### Calculated minimum direct gaps of crystals of two elements

This table gives calculated minimum direct gaps for 11 crystals of two elements. The calculations used DD-RSH-CAM and were run in VASP. Before the calculations, each structure was relaxed with r2SCAN+D3(BJ). The mean atomic mass comes straight from the formula, not from the calculations.

```
crystal        minimum direct gap (eV)  mean atomic mass (u)
BeS (P-3m1)                       6.49                    21
CO2 (R-3c)                       12.46                    15
Te2C (R-3c)                       2.06                    89
CS2 (Pnma)                        5.69                    25
Se2C (R-3c)                       4.06                    57
SnS2 (P6_3mc)                     2.65                    61
CS2 (R-3c)                        5.35                    25
CO2 (Pbcn)                       12.40                    15
Se2C (Pnma)                       4.31                    57
CO2 (Pnma)                       12.41                    15
Se2C (Pbcn)                       3.94                    57
```

Where the mean atomic mass is higher, the minimum direct gap is usually smaller.